### The densities of states at the Fermi level of crystals of three elements as calculated

The densities of states at the Fermi level shown in the table for 9 crystals of three elements are not measured but computed, using PBEsol as implemented in Quantum ESPRESSO. It should be kept in mind that the geometries come from a prior relaxation with PBE. While the other values are calculated, the mean atomic mass simply follows from the chemical formula of each crystal.

```
crystal   structure  mean atomic mass (u)  DOS at the Fermi level (states/eV per atom)
NiIrSi2      Pmn2_1                  76.8                                         0.17
TiTaAl6      P4/mmm                  48.8                                         0.26
TaSiC2       P6_3mc                  58.3                                         0.37
Al4Ni3Pt     P4/mmm                  59.9                                         0.42
CoIrSi2      Pmn2_1                  76.8                                         0.43
CoCu5Sn2       Pmm2                  76.8                                         0.56
TiIrSi2      Pmn2_1                  74.1                                         0.61
BaNi2As2     I4/mmm                  80.9                                         0.77
VRe2Sn         Ama2                 135.5                                         0.85
```

The density of states at the Fermi level ranges from 0.17 states/eV per atom for NiIrSi2 up to 0.85 states/eV per atom for VRe2Sn, so these two crystals mark the lowest and the highest density of states at the Fermi level in the table. If we order the crystals by mean atomic mass, we see that those with a higher mean atomic mass mostly also have a higher density of states at the Fermi level, though not in every case. NiIrSi2 and Al4Ni3Pt run against this tendency. NiIrSi2 has the higher mean atomic mass (76.8 u against 59.9 u), while its density of states at the Fermi level of 0.17 states/eV per atom is lower than the 0.42 states/eV per atom of Al4Ni3Pt.